Computed substitution energy and density of states near the Fermi level of lanthanum-doped crystals

I ran PBEsol calculations in Quantum ESPRESSO for 9 lanthanum-doped crystals, and the table gives the resulting substitution energy and density of states near the Fermi level.

```
crystal  crystal structure                      defect  substitution energy (eV)  DOS within 0.4 eV of the Fermi level (states/eV per atom)
Ca3As2P              P-62m  La-doped, cell of 36 atoms                    −0.422                                                      0.147
Y2PN                  R-3m  La-doped, cell of 28 atoms                     0.776                                                      0.160
YSb              rock salt  La-doped, cell of 32 atoms                     0.032                                                      0.163
SrPtSi               P2_13  La-doped, cell of 24 atoms                    −0.447                                                      0.294
YNi2B2C             I4/mmm  La-doped, cell of 30 atoms                     0.766                                                      0.387
CaLi2          cubic Laves  La-doped, cell of 24 atoms                     0.646                                                      0.818
SrLi2          cubic Laves  La-doped, cell of 48 atoms                     0.558                                                      0.830
Ba3N              P6_3/mcm  La-doped, cell of 24 atoms                    −0.378                                                      0.928
Y2Mg                   R32  La-doped, cell of 24 atoms                     0.002                                                      1.281
```

La-doped SrPtSi shows the lowest substitution energy (−0.447 eV), and La-doped Y2PN the highest (0.776 eV). I see no clear relation between the density of states near the Fermi level and the substitution energy in this table.

Only neutral defects are considered here, and the energies assume exchange of atoms with the pure elements.